Each of the 15 crystals of three elements in the table was calculated with PBE in VASP 6.6.1, and the rows give the resulting formation energy and volume per atom.

| crystal | structure | formation energy (eV/atom) | volume per atom (Å³) |
|---|---|---|---|
| YAlN2 | Ima2 | -1.187 | 14.4 |
| BaPt2S3 | P4_12_12 | -0.990 | 24.5 |
| Hf4Ni3P8 | P-4m2 | -0.915 | 14.9 |
| PrNi2As2 | P4/nmm | -0.827 | 17.0 |
| ErCo3Si2 | Imma | -0.730 | 13.4 |
| AlPt5P | P4/mmm | -0.616 | 15.3 |
| YB2C2 | P4/mbm | -0.505 | 10.2 |
| Ti4Al11Ni | P4mm | -0.394 | 15.5 |
| NdGa3Ni10 | Fmm2 | -0.334 | 13.1 |
| TmCo4B | P6/mmm | -0.324 | 12.2 |
| TmNiSn4 | Cmmm | -0.315 | 23.3 |
| FeBS3 | R-3c | -0.266 | 13.9 |
| Ni6WMo | P-6m2 | -0.043 | 12.0 |
| Ca3InCo3 | Pm | 0.075 | 21.7 |
| Tl3Ni13Hg6 | P-3m1 | 0.239 | 15.4 |

The formation energy spans from -1.187 eV/atom for YAlN2 to 0.239 eV/atom for Tl3Ni13Hg6. The formation energy and the volume per atom show no clear relation in this table.